Computed gap between filled and empty levels and maximum atomic spin moment of selected point defects in crystals that contain bismuth

For each of 9 point defects in crystals that contain bismuth, the table lists the gap between filled and empty levels and maximum atomic spin moment. These are computed values, obtained with r2SCAN as implemented in VASP 6.6.1. Structural relaxation was done beforehand, with PBEsol.

```
crystal    crystal structure                                      defect  gap between filled and empty levels (eV)  max. spin moment of an atom (μB)
SrBiTe2F                   –  Te-on-Bi antisite, sheet, cell of 20 atoms                                       0.0                              0.26
Ti4Bi2O11               C2/m                   V-doped, cell of 34 atoms                                       0.9                              0.90
SrBi2O6                P-31m                   N-doped, cell of 27 atoms                                       1.5                              0.68
Li3BiS3                  R3c                                      25% Pb                                       0.1                              0.18
Na3Bi                  Fm-3m                  Ge-doped, cell of 32 atoms                                       0.0                              0.24
BiSbTe3                    –           Mn-doped, sheet, cell of 20 atoms                                       0.0                              3.93
Si3Bi4O12              I-43d         Si-on-Bi antisite, cell of 38 atoms                                       2.6                              0.34
Bi2SO2                I4/mmm                Bi vacancy, cell of 24 atoms                                       0.0                              0.32
AlBiO3                   R3c                  Pb-doped, cell of 40 atoms                                       0.2                              0.21
```

We see no clear connection between the gap between filled and empty levels and the maximum atomic spin moment of these crystals. The maximum atomic spin moment ranges from 0.18 μB for Li3BiS3 with 25% Pb to 3.93 μB for Mn-doped BiSbTe3.